Calculated minimum optical phonon frequency and elastic constant C12 of crystals of space group F-43m

The table lists the minimum optical phonon frequency and elastic constant C12 of 10 crystals of space group F-43m, calculated with SevenNet-0 in SevenNet 0.13.0.

```
crystal	min. optical phonon at Γ (cm⁻¹)	C12 (GPa)
TaNbMo4	52.06	190.76
LiInIr4O8	55.77	113.29
TiCu2Au	65.03	144.85
V4AlSe8	67.85	39.03
Mg2GaPt	78.91	94.90
TaNbW2	87.48	251.93
AlNiAgRu	109.14	137.39
Ge5SnN8	134.42	174.18
NiCu2Ag	135.70	138.89
MgMn2Co	141.57	44.75
```

The data give no clear sign that the minimum optical phonon frequency depends on the elastic constant C12. Of all crystals listed, TaNbW2 has the highest elastic constant C12 (251.93 GPa), while V4AlSe8 has the lowest elastic constant C12 (39.03 GPa).